# Calculated elastic constant C44, mean nearest-neighbour distance and Poisson's ratio of crystals that contain sulfur

Here we have calculated the elastic constant C44, mean nearest-neighbour distance and Poisson's ratio for 6 crystals that contain sulfur, using PBE as the method and CP2K as the program, and collected the results in a table.

\begin{tabular}{lrrrr}
\hline
crystal & structure & C44 (GPa) & mean nearest-neighbour distance (Å) & Poisson's ratio \\
\hline
HfCu2HgS4 & I-42m & 18.90 & 2.3805 & 0.3843 \\
Cd2SeS & P3m1 & 13.44 & 2.6070 & 0.3559 \\
LaHS & P4/nmm & 43.32 & 2.6547 & 0.2738 \\
LiInS & P4/mmm & 9.10 & 2.5716 & 0.2507 \\
WS2 & Fd-3m & 53.37 & 2.4308 & 0.2351 \\
MnS & rock salt & 43.05 & 2.5766 & 0.2177 \\
\hline
\end{tabular}

If we sort the table by mean nearest-neighbour distance, LaHS comes out on top with 2.6547 Å, and HfCu2HgS4 sits at the bottom with 2.3805 Å. For these crystals, the mean nearest-neighbour distance varies without any clear link to the Poisson's ratio.